### Band gaps for a set of crystals that contain oxygen

Using HSE06@PBE in GPAW 26.7.0, I worked out the band gaps for 11 crystals that contain oxygen, and these calculated values make up the table below. The crystal structures had already been relaxed with PBE before these calculations were done. The mean atomic mass is fixed by the formula, so it is not one of the calculated results. This type of calculation does not establish that every crystal listed can be made. Some of them exist only on paper.

| crystal | structure | mean atomic mass (u) | band gap (eV) |
|---|---|---|---|
| HfGeO3 | Amm2 | 60 | 3.55 |
| Li2TaNbO6 | C2 | 38 | 5.79 |
| Y2TaNbO8 | P-1 | 48 | 4.27 |
| TaNO | C2/m | 70 | 3.52 |
| Si3CO8 | Cmmm | 19 | 4.00 |
| Li3NO4 | Pnma | 12 | 7.48 |
| HfSiN2O | Cm | 50 | 4.50 |
| SrCaZr2Nb4O16 | C2 | 39 | 5.15 |
| ZrMo2O8 | C2/c | 37 | 4.64 |
| TaSbO4 | Cmmm | 61 | 2.07 |
| BaSrSb4O12 | P2/m | 50 | 4.43 |

Of the crystals in the table, Li3NO4 has the largest band gap (7.48 eV) and TaSbO4 has the smallest band gap (2.07 eV). On the whole, crystals with a larger band gap have a lower mean atomic mass, although the pattern is not perfect. One exception concerns HfSiN2O and Si3CO8. The band gap is larger for HfSiN2O (4.50 eV) than for Si3CO8 (4.00 eV), while the mean atomic mass of HfSiN2O, at 50 u, is higher than that of Si3CO8, at 19 u.